## Calculated density of states near the Fermi level and lattice parameter a for crystals with the bcc structure

Below are the calculated density of states near the Fermi level and lattice parameter a of 8 crystals with the bcc structure. The calculations used revTPSS as implemented in VASP.

```
crystal  DOS within 0.2 eV of the Fermi level (states/eV per atom)  a (Å)
Zr                                                            1.75  3.544
Ti                                                            2.16  3.212
Ir                                                            2.41  3.076
Ta                                                            1.29  3.288
Mo                                                            0.60  3.145
Na                                                            0.46  4.159
Ba                                                            1.34  4.973
Fe                                                            0.91  2.798
```

Knowing the lattice parameter a of a crystal in this set says little about its density of states near the Fermi level. Of all the entries, Ba reaches the largest lattice parameter a and Fe the smallest, with 4.973 Å and 2.798 Å respectively.